## Computed density and mean nearest-neighbour distance for crystals that contain antimony

Calculated with PET-MAD-S 1.6 in UPET, the density and mean nearest-neighbour distance of 14 crystals that contain antimony are collected in the table below. The mean atomic mass is not a calculated result but follows from the formula.

```
crystal         structure  density (g/cm³)  mean atomic mass (u)  mean nearest-neighbour distance (Å)
In2SbN                 Cm             6.48                 91.35                               2.3418
AgSbS                Pnma             5.37                 87.23                               2.4672
Al6SbAs5             P3m1             3.80                 54.86                               2.4743
AlGa3Sb2As2            Cm             5.03                 78.69                               2.5135
Al2GaSb2As           P3m1             4.52                 73.69                               2.5640
In3SbP2              C222             5.12                 88.03                               2.6121
Al2GaIn2Sb5            Cm             5.08                 96.21                               2.6966
Al2CdSnSb4             Cm             5.01                 96.52                               2.7041
Al3InSb4             Pmm2             4.82                 85.35                               2.7278
MgAgSb       half-Heusler             6.11                 84.64                               2.8190
ZrGeSb             P4/nmm             7.44                 95.20                               2.8569
AgSbSe2              R-3m             6.73                 96.89                               2.8692
La2CuAgSb4          P-4m2             7.53                117.03                               2.9856
InSb                 R-3m             7.00                118.29                               3.0395
```

The highest density in the table belongs to La2CuAgSb4 (7.53 g/cm³), the lowest to Al6SbAs5 (3.80 g/cm³). Crystals with a higher density mostly have a higher mean atomic mass as well. The tendency does not hold for MgAgSb and Al2CdSnSb4. Of the two, MgAgSb has the higher density (6.11 g/cm³ against 5.01 g/cm³), while its mean atomic mass is lower: 84.64 u against 96.52 u. The lower density of Al2CdSnSb4 comes from its volume per atom of 32.0 Å³, compared with 23.0 Å³ for MgAgSb. This outweighs the greater mass of its atoms. The 6 crystals that contain aluminium have a mean density of 4.71 g/cm³, the others one of 6.47 g/cm³.